Using PBEsol in VASP, we calculated the distance to the site's neighbours, density of states near the Fermi level and substitution energy of 17 tin-doped crystals, which the table below summarizes.

| crystal | crystal structure | defect | mean distance to neighbours (Å) | DOS within 0.4 eV of the Fermi level (states/eV per atom) | substitution energy (eV) |
|---|---|---|---|---|---|
| ZrTi2N3 | I4/mmm | Sn-doped, cell of 30 atoms | 2.21 | 0.378 | 6.1 |
| TiMoN2 | P-6m2 | Sn-doped, cell of 36 atoms | 2.30 | 0.440 | 5.7 |
| WMoN2 | Pmm2 | Sn-doped, cell of 32 atoms | 2.34 | 0.520 | 3.3 |
| Hf2TaNbN4 | P-6m2 | Sn-doped, cell of 32 atoms | 2.38 | 0.334 | 5.4 |
| Al2Cu | antifluorite | Sn-doped, cell of 24 atoms | 2.55 | 0.277 | 0.4 |
| Ga2SbP | P3m1 | Sn-doped, cell of 36 atoms | 2.56 | 0.104 | 0.4 |
| TiNiSi | Pnma | Sn-doped, cell of 24 atoms | 2.60 | 0.574 | 1.9 |
| NiS2 | Pa-3 | Sn-doped, cell of 24 atoms | 2.61 | 0.673 | 1.4 |
| GaCuS2 | R-3m | Sn-doped, cell of 28 atoms | 2.64 | 0.351 | 0.3 |
| AlMoSi | P3_212 | Sn-doped, cell of 27 atoms | 2.74 | 0.458 | 1.2 |
| Mo | bcc | Sn-doped, cell of 32 atoms | 2.79 | 0.609 | 0.4 |
| Ti2SbP | P6_3/mmc | Sn-doped, cell of 32 atoms | 2.82 | 0.538 | 0.7 |
| TiNbAlC | P-6m2 | Sn-doped, cell of 32 atoms | 2.98 | 0.378 | 0.1 |
| InHg | R-3m | Sn-doped, +2.4% biaxial strain in the (0001) plane, cell of 32 atoms | 3.02 | 0.429 | 0.1 |
| GaInTe2 | R-3m | Sn-doped, cell of 28 atoms | 3.06 | 0.427 | 0.0 |
| Mg2AlIn | P2/m | Sn-doped, cell of 32 atoms | 3.18 | 0.414 | -0.5 |
| Tl | hcp | Sn-doped, cell of 36 atoms | 3.41 | 0.417 | 0.0 |

Where the distance to the site's neighbours is larger, the substitution energy is usually lower. Sn-doped NiS2 departs from this trend. Its distance to the site's neighbours is larger than that of Sn-doped Al2Cu (2.61 Å against 2.55 Å), yet its substitution energy is higher (1.4 eV against 0.4 eV). Sn-doped Tl has the largest distance to the site's neighbours in the table, and Sn-doped ZrTi2N3 has the smallest distance to the site's neighbours. Separating the 4 crystals that contain nitrogen from the rest gives a mean distance to the site's neighbours of 2.31 Å for this group and 2.84 Å for the remainder.